Table of formation energy and band gap for crystals that contain chlorine

The table lists formation energy and band gap for 14 crystals that contain chlorine, calculated with PBE+D3(BJ) in ABINIT.

```
crystal             formation energy (eV/atom)  band gap (eV)
HgICl (P-4m2)                          -0.6119          0.745
CsClO3 (R3m)                           -0.8283          5.287
MgCl2 (R-3m)                           -2.0225          5.581
KClO3 (R3m)                            -0.8050          5.039
ZnCdCl4 (C2/m)                         -1.1929          3.635
InCuAsCl (R3m)                         -0.0829          0.000
RbClO3 (R3m)                           -0.8126          5.172
SiAsCl (Ima2)                          -0.0975          1.040
MgCl2 (CdI2 type)                      -2.0137          5.565
BiSCl (Pnma)                           -0.7959          1.778
AlCuAsCl (R3m)                         -0.2899          0.000
K2CaH2Cl2 (P4/mmm)                     -1.3532          3.493
Zn2PCl (P3m1)                          -0.4332          0.000
LiAuICl (Pmm2)                         -0.8314          1.261
```

Formation energy is highest for InCuAsCl (-0.0829 eV/atom) and lowest for MgCl2 (R-3m) (-2.0225 eV/atom). Band gap tends to be smaller where formation energy is higher.

Compare CsClO3 and K2CaH2Cl2. CsClO3 has a higher formation energy (-0.8283 eV/atom vs -1.3532 eV/atom), but its band gap is larger: 5.287 eV vs 3.493 eV. For CsClO3 and LiAuICl, formation energy nearly matches (-0.8283 eV/atom vs -0.8314 eV/atom), but band gap does not (5.287 eV vs 1.261 eV). The 3 crystals that contain arsenic have a mean formation energy of -0.1568 eV/atom, the rest -1.0637 eV/atom.

With PBE+D3(BJ), calculated band gaps usually fall below measured values.